## Calculated maximum shift of a host atom, outward shift of the neighbours and defect formation energy for tantalum vacancies

Calculated here with SevenNet-l3i5 in SevenNet: maximum shift of a host atom, outward shift of the neighbours and defect formation energy of 13 tantalum vacancies, one row per crystal.

```
crystal    crystal structure                                      defect  max. shift of a host atom (Å)  mean outward shift of neighbours (Å)  defect formation energy (eV)
NaLiTa2O6                 R3  Ta vacancy (site 1 of 2), cell of 39 atoms                            0.5                                 0.207                          17.4
TiTaAlC                P-3m1                Ta vacancy, cell of 31 atoms                            0.1                                 0.056                           3.2
Ta2O2F3                 C2/c                Ta vacancy, cell of 27 atoms                            0.5                                 0.180                          -0.1
TaNbAl2O8               Pnc2                Ta vacancy, cell of 47 atoms                            0.2                                 0.152                          17.4
TaNbVN3                 P3m1                Ta vacancy, cell of 23 atoms                            0.1                                 0.099                           2.5
HfTa2C3                 P2/m  Ta vacancy (site 2 of 3), cell of 23 atoms                            0.1                                 0.087                           4.9
TiTaB4                P6/mmm                Ta vacancy, cell of 23 atoms                            0.0                                -0.025                           2.7
LuScTa2O8                 C2  Ta vacancy (site 1 of 2), cell of 23 atoms                            0.4                                 0.369                          16.2
TaMo3                   R-3m                Ta vacancy, cell of 31 atoms                            0.1                                -0.099                           3.1
TaWC2                   Pmm2                Ta vacancy, cell of 31 atoms                            0.2                                 0.106                           4.0
LuTaO4                  P2/c                Ta vacancy, cell of 23 atoms                            0.5                                 0.305                          17.4
Ta2C               CdI2 type                Ta vacancy, cell of 26 atoms                            0.1                                 0.084                           3.6
ZrTaN2                 P-6m2                Ta vacancy, cell of 35 atoms                            0.1                                 0.075                           3.2
```

The Ta vacancy in LuScTa2O8 has the largest outward shift of the neighbours of the set, 0.369 Å, while the smallest outward shift of the neighbours is that of the Ta vacancy in TaMo3, -0.099 Å. As a rule, though with exceptions, the outward shift of the neighbours is larger in crystals whose maximum shift of a host atom is larger. Not every pair follows the tendency. The maximum shift of a host atom of the Ta vacancy in NaLiTa2O6 is larger than that of the Ta vacancy in LuScTa2O8 (0.5 Å versus 0.4 Å), while its outward shift of the neighbours of 0.207 Å is smaller than the 0.369 Å of the Ta vacancy in LuScTa2O8. For the defect energies, atoms are exchanged with the pure elements and the defects are neutral.